# Sheets that contain selenium and their band gap and electron affinity

Here we collect 16 sheets that contain selenium. For each one the table gives the band gap and electron affinity, calculated with LDA using GPAW. The crystal structures had been relaxed with PBEsol before these calculations.

```json
[
  {"crystal": "Sb2SeS2", "band gap (eV)": 0.77, "electron affinity (eV)": 4.625},
  {"crystal": "HfSn2Se6", "band gap (eV)": 0.21, "electron affinity (eV)": 5.817},
  {"crystal": "SrBiSe2F", "band gap (eV)": 0.67, "electron affinity (eV)": 4.758},
  {"crystal": "WMoSe4", "band gap (eV)": 1.54, "electron affinity (eV)": 3.925},
  {"crystal": "WMo3Se8", "band gap (eV)": 1.53, "electron affinity (eV)": 3.991},
  {"crystal": "ZrHf4Se10", "band gap (eV)": 0.28, "electron affinity (eV)": 5.326},
  {"crystal": "Zr2SeS3", "band gap (eV)": 0.63, "electron affinity (eV)": 5.565},
  {"crystal": "HfSeS", "band gap (eV)": 0.54, "electron affinity (eV)": 5.349},
  {"crystal": "ZrHfSe4", "band gap (eV)": 0.31, "electron affinity (eV)": 5.377},
  {"crystal": "BiSb3Te4Se2", "band gap (eV)": 0.62, "electron affinity (eV)": 4.653},
  {"crystal": "Sb2Se3", "band gap (eV)": 0.69, "electron affinity (eV)": 4.690},
  {"crystal": "W3MoSe8", "band gap (eV)": 1.58, "electron affinity (eV)": 3.835},
  {"crystal": "BiSb3Se6", "band gap (eV)": 0.49, "electron affinity (eV)": 5.226},
  {"crystal": "ZrSeS", "band gap (eV)": 0.45, "electron affinity (eV)": 5.497},
  {"crystal": "ZrTiSeS2O3", "band gap (eV)": 0.41, "electron affinity (eV)": 4.799},
  {"crystal": "As2Se2S", "band gap (eV)": 1.61, "electron affinity (eV)": 3.690}
]
```

Crystals with a larger electron affinity tend to have a smaller band gap, though not in every case. Not every pair follows this. For Zr2SeS3 the electron affinity is 5.565 eV and the band gap is 0.63 eV. For ZrTiSeS2O3 they are 4.799 eV and 0.41 eV. So the larger electron affinity here comes with the larger band gap.

Averaged over the 3 crystals that contain molybdenum, the electron affinity is 3.917 eV, compared with 5.029 eV for the rest. The electron affinity ranges from 3.690 eV for As2Se2S up to 5.817 eV for HfSn2Se6.